### Calculated effective electron mass, volume per atom and isotopically pure lattice thermal conductivity at 300 K of crystals with the antifluorite structure

Each row of the table belongs to one of 6 crystals with the antifluorite structure and gives effective electron mass, volume per atom and isotopically pure lattice thermal conductivity at 300 K, calculated with PBEsol in GPAW 26.7.0.

```
crystal  electron mass (mₑ)  volume per atom (Å³)  lattice thermal conductivity at 300 K, single isotopes (W/(m K))
Li2Te                   0.3                22.547                                                                 9
Li2Se                   0.4                17.799                                                                12
Na2O                    0.3                14.107                                                                 8
Na2Te                   0.2                31.673                                                                 3
Na2S                    0.3                22.897                                                                 6
Li2S                    0.4                15.367                                                                14
```

With 31.673 Å³, Na2Te has the largest volume per atom in the table, while Na2O has the smallest, 14.107 Å³. Crystals with a larger volume per atom mostly have a lower isotopically pure lattice thermal conductivity at 300 K, though not without exceptions. Against the trend, the isotopically pure lattice thermal conductivity at 300 K of Li2Se (12 W/(m K)) is higher than that of Na2O (8 W/(m K)), even though the volume per atom of Li2Se is larger, 17.799 Å³ against 14.107 Å³.